Results for crystals that contain sulfur: Poisson's ratio and Debye temperature

Calculated values of Poisson's ratio and Debye temperature follow for 7 crystals that contain sulfur. Method: PET-MAD-S 1.6. Program: UPET 0.3.1.

```
crystal              Poisson's ratio  elastic Debye temperature (K)
CdGeCS (Pmm2)                  0.316                          343.4
MgZn2CdS4 (P-42m)              0.335                          306.9
Pb4TeSeS2 (P2/m)               0.291                          187.4
Cd4Se3S (P-43m)                0.364                          186.6
Pb4Te2SeS (C2/m)               0.288                          176.2
Pb8Te4Se3S (I4/mmm)            0.292                          162.5
Hg4Se3S (P-43m)                0.375                          142.8
```

The Poisson's ratio ranges from 0.288 for Pb4Te2SeS to 0.375 for Hg4Se3S. The Poisson's ratio and the Debye temperature show no obvious connection here.